### Crystals of space group P4/mmm that contain fluorine: calculated band gap, minimum optical phonon frequency, mean nearest-neighbour distance and maximum zone-centre phonon frequency without LO shift

Using GPAW with PBEsol, band gap, minimum optical phonon frequency, mean nearest-neighbour distance and maximum zone-centre phonon frequency without LO shift were calculated for 13 crystals of space group P4/mmm that contain fluorine. The table gives the results.

\begin{tabular}{lrrrr}
\hline
crystal & band gap (eV) & min. optical phonon at Γ (cm⁻¹) & mean nearest-neighbour distance (Å) & max. phonon at Γ, no LO shift (cm⁻¹) \\
\hline
ScH2F & 2.02 & -351 & 1.9517 & 1492.61 \\
SrMgF4 & 5.71 & 43 & 2.2709 & 420.32 \\
Tl2BrF & 1.16 & -117 & 3.1011 & 94.23 \\
LaH2F & 1.95 & -303 & 2.3022 & 1181.22 \\
SrCdF4 & 3.98 & 109 & 2.3834 & 379.53 \\
K2NaBiF6 & 3.24 & -86 & 2.3324 & 436.60 \\
SrZnF4 & 3.95 & -95 & 2.2754 & 421.27 \\
CsTlF2 & 2.87 & -141 & 2.8687 & 191.12 \\
CsNaF2 & 3.96 & -166 & 2.7712 & 253.08 \\
Na4H3F & 3.80 & 101 & 2.3486 & 894.75 \\
SrCaF4 & 6.87 & 145 & 2.3986 & 372.33 \\
CsGeI2F & 0.51 & -296 & 2.8350 & 131.76 \\
CsKF2 & 5.03 & -28 & 2.8466 & 206.42 \\
\hline
\end{tabular}

In general, band gap and minimum optical phonon frequency go up together here, with a few departures. Not every pair fits. CsNaF2 has 3.96 eV for the band gap and K2NaBiF6 has 3.24 eV, but the minimum optical phonon frequency of CsNaF2 (-166 cm⁻¹) is lower than that of K2NaBiF6 (-86 cm⁻¹). Reading the phonon frequencies, a minus sign marks an imaginary mode, and an imaginary mode means the structure is unstable in this form.